Calculated maximum shift of a host atom and defect formation energy for 13 point defects in crystals that contain nitrogen are tabulated here. Method: PET-MAD-S 1.6, program: UPET 0.3.1.

| crystal | crystal structure | defect | max. shift of a host atom (Å) | defect formation energy (eV) |
|---|---|---|---|---|
| HfN | rock salt | C interstitial, cell of 33 atoms | 1.38 | 4.24 |
| Hf5N5O2 | C2/m | N vacancy (site 3 of 3), cell of 35 atoms | 0.14 | 4.67 |
| Ti2SnBrN3 | P4/mmm | N vacancy (6-fold site), cell of 27 atoms | 0.13 | 1.87 |
| Ti2AlN | P6_3/mmc | Ti vacancy, cell of 31 atoms | 0.07 | 3.41 |
| ScAl2InN4 | R3m | In-on-Sc antisite, cell of 32 atoms | 0.04 | 4.92 |
| Zr3N4 | I-43d | N vacancy, cell of 27 atoms | 0.15 | -0.17 |
| Hf2TiCN2 | P3m1 | Hf vacancy (next to 6 N), cell of 23 atoms | 0.12 | 3.16 |
| Y2Sc2InN5 | Cm | In-on-Sc antisite (site 2 of 2), cell of 30 atoms | 0.10 | 4.29 |
| HfTaN2 | P-6m2 | Hf vacancy, cell of 35 atoms | 0.08 | 1.81 |
| Ti4NbN5 | C2/m | N vacancy (next to 1 Nb and 5 Ti), cell of 29 atoms | 0.06 | 2.26 |
| GaN | wurtzite | F interstitial, +1% biaxial strain in the (0001) plane, cell of 37 atoms | 0.12 | 0.30 |
| Ti6CN5 | C2/m | Ti vacancy (next to 6 N), cell of 23 atoms | 0.08 | 4.00 |
| Zr2Hf3N5 | C2/m | Hf-on-Zr antisite, cell of 30 atoms | 0.05 | 0.17 |

Knowing the defect formation energy of a crystal here says little about its maximum shift of a host atom. For the C interstitial in HfN and the In-on-Sc antisite in Y2Sc2InN5 the defect formation energy is close, 4.24 eV against 4.29 eV, while the maximum shift of a host atom clearly differs, 1.38 Å against 0.10 Å. Of all entries, the C interstitial in HfN has the largest maximum shift of a host atom at 1.38 Å, while the In-on-Sc antisite in ScAl2InN4 has the smallest at 0.04 Å. All defects are taken as neutral. Energies refer to exchange of atoms with the pure elements.